The table lists the band gaps of 12 crystals that contain sulfur, calculated with HSE06 in the unnamed plane-wave code. The crystal structures were relaxed beforehand with r2SCAN+rVV10. No calculation is needed for the mean atomic mass, which follows from the formula.

```
crystal,band gap (eV),mean atomic mass (u)
PbS (rock salt),0.8,120
Pd2SiGeS6 (Cm),2.3,51
PtSnS4 (C2/m),1.7,74
Bi4Sb2Te8S (C2/m),0.6,142
In8MoSe6S (P3m1),0.0,95
W3Te4S2 (P1),1.3,125
Hf3NbS8 (P-3m1),0.0,74
W3Te2S4 (P1),1.4,104
HgGeS (P3m1),1.0,102
In8WSe6S (P3m1),0.0,101
NbSn3S8 (P-3m1),0.0,59
Zr2TaS6 (C2/m),0.0,62
```

No clear link between band gap and mean atomic mass is visible here.